Minimum direct gap and density of crystals that contain oxygen: calculated values

Listed below are 10 crystals that contain oxygen with their minimum direct gap and density, calculated in GPAW 26.7.0 at the revPBE level. The column of mean atomic mass is derived from the formula alone.

```
crystal                    mean atomic mass (u)  minimum direct gap (eV)  density (g/cm³)
MgO (wurtzite)                             20.2                     3.41             2.68
MgO (zinc blende)                          20.2                     3.46             2.66
MgO (rock salt)                            20.2                     4.36             3.40
LiNbO3 (R3c)                               29.6                     3.66             4.39
LiNbO3 (R-3)                               29.6                     4.02             4.17
MgZnO2 (P3m1)                              30.4                     1.75             4.02
GeSnO4 (P-4m2)                             42.6                     0.67             6.16
GeSnO4 (Cmmm)                              42.6                     0.60             6.26
InCuO2 (R-3m)                              52.6                     0.59             6.00
SnPbO3 (cubic perovskite)                  74.8                     1.98             8.74
```

The minimum direct gap and the mean atomic mass tend to move in opposite directions: where the minimum direct gap is larger, the mean atomic mass is mostly lower. Compared with MgO (wurtzite), LiNbO3 (R-3) has a larger minimum direct gap (4.02 eV against 3.41 eV) but a mean atomic mass that is higher (29.6 u against 20.2 u). This pair runs against the tendency. SnPbO3 and GeSnO4 (Cmmm) form another exception. Of the two, SnPbO3 has the larger minimum direct gap, 1.98 eV against 0.60 eV, but its mean atomic mass of 74.8 u is higher than the 42.6 u of GeSnO4 (Cmmm). The minimum direct gap is largest for MgO (rock salt), at 4.36 eV, and smallest for InCuO2, at 0.59 eV. The 3 crystals that contain tin have a mean minimum direct gap of 1.08 eV, the others a mean of 3.04 eV.

The densities here are probably slightly too low, since revPBE usually gives volumes slightly larger than measured.